This section collects ionisation energy, mean nearest-neighbour distance and electron affinity for 8 films that contain tellurium. The values are results of r2SCAN calculations carried out with the unnamed code.

```
crystal               crystal structure    film  ionisation energy (eV)  mean nearest-neighbour distance (Å)  electron affinity (eV)
ThGeTe(100)                      I4/mmm   4.2 Å                    4.95                               2.9242                    4.93
SnSb2Te2S2(10-11)                  R-3m   3.5 Å                    4.60                               2.6577                    4.56
Sn2Te5(010)                        C2/m  10.7 Å                    4.69                               2.8599                    4.16
MgTe(10-10)                   NiAs type  10.9 Å                    5.94                               2.9285                    4.06
Zn3Cd3TeSe3S2(10-10)               P31m  18.9 Å                    5.84                               2.4376                    4.01
Cd5TeSeS3(11-20)                    R3m   4.2 Å                    6.01                               2.5164                    3.60
Bi2TeO2(101)                     I4/mmm   3.8 Å                    4.68                               2.3033                    3.59
ZnCdTe2(010)                         Cm   4.4 Å                    5.60                               2.6230                    3.04
```

At the upper end of the electron affinity column stands ThGeTe(100) with 4.93 eV. At the lower end stands ZnCdTe2(010) with 3.04 eV. There is a general tendency for the mean nearest-neighbour distance to be larger in crystals whose electron affinity is larger. An exception is found in SnSb2Te2S2(10-11) and MgTe(10-10). The electron affinity is 4.56 eV for SnSb2Te2S2(10-11) and 4.06 eV for MgTe(10-10), so SnSb2Te2S2(10-11) has the larger electron affinity, while its mean nearest-neighbour distance, 2.6577 Å, is smaller than that of MgTe(10-10), 2.9285 Å. The mean electron affinity is 4.26 eV for the crystals outside the group of 3 that contain cadmium, and 3.55 eV within that group.